# Calculated maximum atomic spin moment, maximum shift of a host atom and maximum gap near the Fermi level of point defects in crystals that contain aluminium

I run PBE calculations in VASP for 9 point defects in crystals that contain aluminium, and the table shows the resulting maximum atomic spin moment, maximum shift of a host atom and maximum gap near the Fermi level.

| crystal | crystal structure | defect | max. spin moment of an atom (μB) | max. shift of a host atom (Å) | max. gap near the Fermi level (eV) |
|---|---|---|---|---|---|
| NaAlSi2O6 | C2/c | Al vacancy, cell of 39 atoms | 0.438 | 0.3 | 5.107 |
| MgAl2O4 | spinel | Al vacancy, cell of 27 atoms | 0.378 | 0.2 | 4.223 |
| AlN | wurtzite | N vacancy, −1.5% biaxial strain in the (0001) plane, cell of 35 atoms | 0.087 | 0.1 | 2.677 |
| Al2GaN3 | R3 | Al vacancy (site 1 of 2), cell of 47 atoms | 0.427 | 0.2 | 2.381 |
| AlInO3 | R3m | In vacancy, cell of 34 atoms | 0.334 | 0.3 | 1.940 |
| AlBN2 | P-4m2 | N vacancy, cell of 31 atoms | 0.135 | 0.3 | 1.849 |
| Al3GaB2N6 | Cm | Al interstitial, cell of 37 atoms | 0.183 | 2.3 | 1.117 |
| AlGaIn2N4 | Pm | N interstitial, cell of 33 atoms | 0.307 | 0.6 | 0.523 |
| AlGaInN3 | P3m1 | N interstitial, cell of 37 atoms | 0.408 | 0.7 | 0.414 |

The maximum shift of a host atom is largest for the Al interstitial in Al3GaB2N6, at 2.3 Å, and smallest for the N vacancy in AlN, at 0.1 Å. As a rule, though not a strict one, a crystal with a larger maximum gap near the Fermi level has a smaller maximum shift of a host atom. Compare the Al vacancy in NaAlSi2O6 with the Al vacancy in Al2GaN3. The maximum gap near the Fermi level is 5.107 eV for the Al vacancy in NaAlSi2O6 and 2.381 eV for the Al vacancy in Al2GaN3. The maximum shift of a host atom is 0.3 Å and 0.2 Å. So the Al vacancy in NaAlSi2O6 has the larger maximum gap near the Fermi level and yet the larger maximum shift of a host atom. Averaged over the crystals that contain gallium, 4 in all, the maximum shift of a host atom is 0.9 Å. For the rest it is 0.2 Å.